I calculated the band gap, ionisation energy and electron affinity of 7 films that contain sulfur with PBEsol, using PySCF, and collected the results in the following table. For the geometry, structures that had previously been relaxed with PBE were used.

| crystal | crystal structure | film | band gap (eV) | ionisation energy (eV) | electron affinity (eV) |
|---|---|---|---|---|---|
| CdS(110) | zinc blende | 6.3 Å | 1.73 | 5.954 | 4.23 |
| CdHgS2(11-20) | R3m | 6.3 Å | 1.29 | 5.704 | 4.41 |
| La2Se2S(11-20) | P-6m2 | 9.3 Å | 1.02 | 3.757 | 2.74 |
| SnS(010) | Pnma | 4.0 Å | 1.20 | 5.176 | 3.97 |
| Cd2SeS(11-20) | P3m1 | 6.4 Å | 1.86 | 5.912 | 4.05 |
| SnPb2TeS2(11-20) | P3m1 | 6.5 Å | 0.48 | 4.292 | 3.81 |
| Sn2Pb3Se3S2(11-20) | R-3m | 8.6 Å | 0.98 | 4.651 | 3.68 |

The highest ionisation energy in the table was found for CdS(110), at 5.954 eV, while the lowest ionisation energy was that of La2Se2S(11-20), at 3.757 eV. I found that a larger electron affinity usually went together with a higher ionisation energy. This did not hold for CdHgS2(11-20) and CdS(110). The electron affinity of CdHgS2(11-20) was larger, 4.41 eV against 4.23 eV, yet its ionisation energy was lower, 5.704 eV against 5.954 eV. Splitting the table into the 3 crystals that contain cadmium and the rest gave a mean ionisation energy of 5.857 eV for the first group and 4.469 eV for the second.